### Results for crystals that contain yttrium: elastic constant C11, bulk modulus, band gap and elastic constant C44

Using VASP 6.6.1 at the PBEsol level, we obtain the elastic constant C11, bulk modulus, band gap and elastic constant C44 of 8 crystals that contain yttrium, listed in the table.

```
crystal     structure  C11 (GPa)  bulk modulus (GPa)  band gap (eV)  C44 (GPa)
Y3AlN4          Pm-3m     345.53                 174           0.00        128
YIn4N5           I4/m     303.98                 173           0.58        113
YNi2Si2        I4/mmm     248.97                 148           0.00         88
YScN2             R3m     191.47                 131           2.14         25
YNi2      cubic Laves     185.85                 133           0.00         64
Y3InC           Pm-3m     180.88                  84           0.00         64
LaYS3            P3m1     103.14                  66           2.04         42
Cs2YAgF6        Fm-3m      63.18                  45           3.14         11
```

Crystals with a larger band gap mostly have a lower elastic constant C44. A comparison of YIn4N5 and YNi2 runs against this tendency. YIn4N5 has the larger band gap of the two (0.58 eV against 0.00 eV), while its elastic constant C44 (113 GPa) is higher than that of YNi2 (64 GPa).